This table gives calculated electron affinity, minimum direct gap and ionisation energy for 9 films with (001) faces. The calculations used LDA and were run in CP2K 2026.2. All structures had been relaxed with r2SCAN before these calculations.

```
crystal,crystal structure,film,electron affinity (eV),minimum direct gap (eV),ionisation energy (eV)
CaMoO4(001),I4_1/a,5.7 Å,4.123,3.5,7.7
TiO2(001),C2/m,12.5 Å,4.827,2.7,7.2
ScGaO3(001),Pnma,10.0 Å,3.979,2.8,6.8
CaTiO3(001),Pnma,10.7 Å,3.876,2.6,6.5
Na3SbS4(001),I-43m,7.1 Å,4.398,2.1,6.4
CaSe(001),rock salt,14.7 Å,2.998,2.1,5.1
SiGe(001),C2/c,"9.6 Å, H-capped",3.747,0.5,4.3
KNaTe(001),Pnma,18.5 Å,2.031,1.7,3.8
Cs2Se(001),Pnma,16.0 Å,1.545,1.5,3.0
```

There is a clear tendency here. Where the ionisation energy is higher, the minimum direct gap is usually larger too. TiO2(001) and ScGaO3(001) go against this. TiO2(001) has the higher ionisation energy (7.2 eV against 6.8 eV), yet its minimum direct gap is smaller (2.7 eV against 2.8 eV). The minimum direct gap is largest for CaMoO4(001) (3.5 eV) and smallest for SiGe(001) (0.5 eV).